The following table holds the change in volume per atom and density of states near the Fermi level of 9 point defects in crystals that contain tantalum. The values come from calculations in VASP with rSCAN.

| crystal | crystal structure | defect | change in volume (%) | DOS within 0.4 eV of the Fermi level (states/eV per atom) |
|---|---|---|---|---|
| TaNbC2 | R-3m | V-doped, cell of 28 atoms | −1.123 | 0.32 |
| TiTaNbN3 | P-6m2 | 16.7% Bi | 3.343 | 0.34 |
| TaInS2 | P-6m2 | Br-doped, cell of 36 atoms | 1.570 | 0.34 |
| Ta2W3CN4 | P-6m2 | P-doped, cell of 40 atoms | 1.880 | 0.35 |
| Ta3SiC2 | P6_3/mmc | 25% B | 1.427 | 0.36 |
| Ta5Si3 | I4/mcm | 16.7% Sb | 3.977 | 0.41 |
| TiTaSi4 | P2_1/m | 6.25% Bi | 4.860 | 0.43 |
| TaMoC2 | P-6m2 | 25% Nb | 0.026 | 0.48 |
| TaTeF2 | P4/mmm | Sb-doped, cell of 32 atoms | −0.175 | 0.53 |

The table shows no clear relation between the density of states near the Fermi level and the change in volume per atom. The density of states near the Fermi level ranges from 0.32 states/eV per atom for V-doped TaNbC2 to 0.53 states/eV per atom for Sb-doped TaTeF2.